The maximum gap near the Fermi level and maximum atomic spin moment of 18 point defects in crystals that contain scandium were determined by HSE06 calculations in VASP and are presented below. Prior to these calculations, all structures had been relaxed using PBEsol.

```
crystal    crystal structure                                                              defect  max. gap near the Fermi level (eV)  max. spin moment of an atom (μB)
La3ScO6                   R3                                          Hf-doped, cell of 30 atoms                                3.55                              0.08
ScInCu2O4              P-3m1  Zn-doped, −1% biaxial strain in the (0001) plane, cell of 32 atoms                                2.21                              0.18
LuSc2F9                 Cmmm                           F vacancy (site 3 of 4), cell of 23 atoms                                6.73                              0.20
ScGaInN3                P3m1                                          Zn-doped, cell of 24 atoms                                2.18                              0.20
ScAlBi2O6                 R3                                                              25% Cd                                2.84                              0.20
ScAlGa2N4                 Pm                                          Pb-doped, cell of 32 atoms                                1.80                              0.21
ScAl3N4                   Pm                                                            6.25% Si                                1.70                              0.22
YSc2Al3N6                 C2                                    N interstitial, cell of 37 atoms                                0.93                              0.23
ScInN2                 P-3m1                          Sc vacancy (site 1 of 2), cell of 35 atoms                                1.77                              0.27
YScIn2N4                  Pm                                                             6.25% C                                1.27                              0.28
YScInN3                 P3m1                                         Y vacancy, cell of 23 atoms                                1.68                              0.31
YScGa4N6                  Cm                                                              25% Zn                                2.77                              0.38
ScAlInN3                P3m1                          Al vacancy (site 1 of 2), cell of 35 atoms                                1.58                              0.39
ScAlCdO4                 R3m                                        Cd vacancy, cell of 27 atoms                                2.71                              0.49
MgSc2O4               spinel                                        Sc vacancy, cell of 27 atoms                                3.89                              0.50
Sc2Ge2O7                C2/m                                           B-doped, cell of 33 atoms                                3.82                              0.51
YScTa2O8                  P2                                          Mo-doped, cell of 24 atoms                                2.16                              0.84
Y3Sc4N7                 C2/m                                          Mn-doped, cell of 42 atoms                                0.25                              3.78
```

The maximum atomic spin moment and the maximum gap near the Fermi level do not appear to be correlated in any systematic way for these crystals. Averaged over the 10 crystals that contain nitrogen, the maximum gap near the Fermi level is 1.59 eV. The other crystals average 3.49 eV.